Computed lattice parameters c of crystals of space group C2/m that contain chlorine

The values of lattice parameters c shown here for 8 crystals of space group C2/m that contain chlorine come from r2SCAN+D3(BJ)-ATM calculations carried out in the unnamed code. No calculation is needed for the mean atomic mass, which is fixed by the chemical formula.

| crystal | mean atomic mass (u) | c (Å) |
|---|---|---|
| AlCl3 | 33 | 6.18 |
| Ti3Br2Cl4F6 | 37 | 5.48 |
| Ti3Br4Cl2F6 | 43 | 5.49 |
| MgCdCl4 | 46 | 6.50 |
| CuAsCl4 | 47 | 6.51 |
| NbCl4 | 47 | 8.24 |
| CuSbCl4 | 55 | 6.64 |
| CuBiCl4 | 69 | 6.69 |

Broadly speaking, crystals whose lattice parameter c is larger mostly have a higher mean atomic mass too. This does not hold for NbCl4 and CuSbCl4. The lattice parameter c of NbCl4 is larger (8.24 Å against 6.64 Å), but its mean atomic mass of 47 u is lower than the 55 u of CuSbCl4. The lattice parameter c increases step by step along CuAsCl4 6.51 Å, CuSbCl4 6.64 Å, CuBiCl4 6.69 Å, in which one element is replaced by the one below it in the same group.